A table of density and volume per atom for crystals that contain gallium

I calculated the density and volume per atom of 11 crystals that contain gallium with GFN1-xTB, using tblite, and the values are collected below. I list the mean atomic mass for reference. It comes from the formula, not from the calculations.

```
crystal         structure  mean atomic mass (u)  density (g/cm³)  volume per atom (Å³)
ScAl2GaP4              Pm                    37            2.836                  21.4
AlGa2InP4          P222_1                    51            3.673                  22.9
Al3Ga6InSb2P12         C2                    51            3.747                  22.7
Al3Ga2In3As2P6         P1                    56            4.017                  23.3
Al7GaAs8            P-4m2                    54            4.055                  22.0
Ga3InAsP3              Cm                    61            4.372                  23.3
Ga4SbAs2P3             Cm                    64            4.487                  23.8
Ga3As2P            P6_3mc                    65            4.594                  23.5
Ga3InAs2P2             Cm                    67            4.710                  23.6
Ga7As5N2              R3m                    64            5.091                  20.8
Ga4SbAs3               Cm                    78            5.135                  25.3
```

Crystals with a larger volume per atom mostly have a higher mean atomic mass as well. Compared with Ga7As5N2, AlGa2InP4 has a larger volume per atom (22.9 Å³ against 20.8 Å³) and still a mean atomic mass that is lower (51 u against 64 u). Ga4SbAs3 has the largest volume per atom in the table (25.3 Å³), and Ga7As5N2 has the smallest volume per atom (20.8 Å³).